Table of band gap and ionisation energy for films with (11-20) faces that contain sulfur

The table lists the band gap and ionisation energy of 12 films with (11-20) faces that contain sulfur, all calculated with LDA in CP2K. All calculations start from structures that had been relaxed with PBEsol.

```json
[
  {"crystal": "Zn2TeS(11-20)", "crystal structure": "P3m1", "film": "4.0 Å", "band gap (eV)": 3.01, "ionisation energy (eV)": 6.0},
  {"crystal": "ZnS(11-20)", "crystal structure": "R3m", "film": "7.6 Å", "band gap (eV)": 2.55, "ionisation energy (eV)": 6.2},
  {"crystal": "MgCdSeS(11-20)", "crystal structure": "R3m", "film": "8.3 Å", "band gap (eV)": 2.02, "ionisation energy (eV)": 6.2},
  {"crystal": "Zn5Te3S2(11-20)", "crystal structure": "R3m", "film": "8.2 Å", "band gap (eV)": 1.81, "ionisation energy (eV)": 5.5},
  {"crystal": "Sc2SeSO(11-20)", "crystal structure": "P6_3mc", "film": "7.1 Å", "band gap (eV)": 1.62, "ionisation energy (eV)": 5.2},
  {"crystal": "CdHg2S3(11-20)", "crystal structure": "P3m1", "film": "4.2 Å", "band gap (eV)": 1.47, "ionisation energy (eV)": 5.8},
  {"crystal": "PbS(11-20)", "crystal structure": "NiAs type", "film": "8.1 Å", "band gap (eV)": 0.78, "ionisation energy (eV)": 4.7},
  {"crystal": "Hg5Se2S3(11-20)", "crystal structure": "R3m", "film": "8.5 Å", "band gap (eV)": 0.77, "ionisation energy (eV)": 5.6},
  {"crystal": "InTlS2(11-20)", "crystal structure": "R-3m", "film": "5.8 Å", "band gap (eV)": 0.72, "ionisation energy (eV)": 5.0},
  {"crystal": "Hg5Ge3Pb2S5(11-20)", "crystal structure": "–", "film": "9 Å, Pb at the surface", "band gap (eV)": 0.51, "ionisation energy (eV)": 4.4},
  {"crystal": "Hg5Si2Ge3S5(11-20)", "crystal structure": "–", "film": "9 Å, Si at the surface", "band gap (eV)": 0.45, "ionisation energy (eV)": 5.3},
  {"crystal": "HgGeS(11-20)", "crystal structure": "–", "film": "9 Å, Ge at the surface", "band gap (eV)": 0.44, "ionisation energy (eV)": 4.9}
]
```

In general, the ionisation energy is higher where the band gap is larger, though not in every case. PbS(11-20) and Hg5Si2Ge3S5(11-20) go against the tendency. With 0.78 eV against 0.45 eV, the band gap of PbS(11-20) is larger, while its ionisation energy, 4.7 eV, is lower than that of Hg5Si2Ge3S5(11-20), 5.3 eV.